Using GPAW with r2SCAN, I calculated the density and formation energy of 13 crystals that contain silicon, and these are the values.

\begin{tabular}{lrrr}
\hline
crystal & structure & density (g/cm³) & formation energy (eV/atom) \\
\hline
ZrSi5C6 & P3m1 & 3.717 & -0.21 \\
SiGe7 & R3 & 5.427 & 0.19 \\
HfMoSi2 & Pmm2 & 8.504 & -0.31 \\
Pd4Si3Ge & P2\_1 & 7.966 & -0.47 \\
TiVSi2 & Cmmm & 4.710 & -0.41 \\
Ti2Mo2Si5Ge3 & Amm2 & 6.228 & -0.29 \\
Si7GeC6 & Cm & 3.334 & 0.48 \\
Sr2Si & antifluorite & 3.037 & -0.46 \\
SiGe2Sn & I-42d & 4.913 & 0.04 \\
Si4Ge3C & P-43m & 3.916 & 0.22 \\
HfSi3S8 & C2/m & 3.914 & -0.67 \\
Si3Ge3PbC & P3m1 & 5.236 & 0.31 \\
SiGe3 & P3m1 & 4.613 & 0.03 \\
\hline
\end{tabular}

HfMoSi2 has the highest density in the table (8.504 g/cm³), and Sr2Si has the lowest density (3.037 g/cm³). In this table I see no clear relation between the density and the formation energy. For Si4Ge3C the density is 3.916 g/cm³ and the formation energy 0.22 eV/atom. For HfSi3S8 the density is similar at 3.914 g/cm³, but the formation energy is clearly different at −0.67 eV/atom.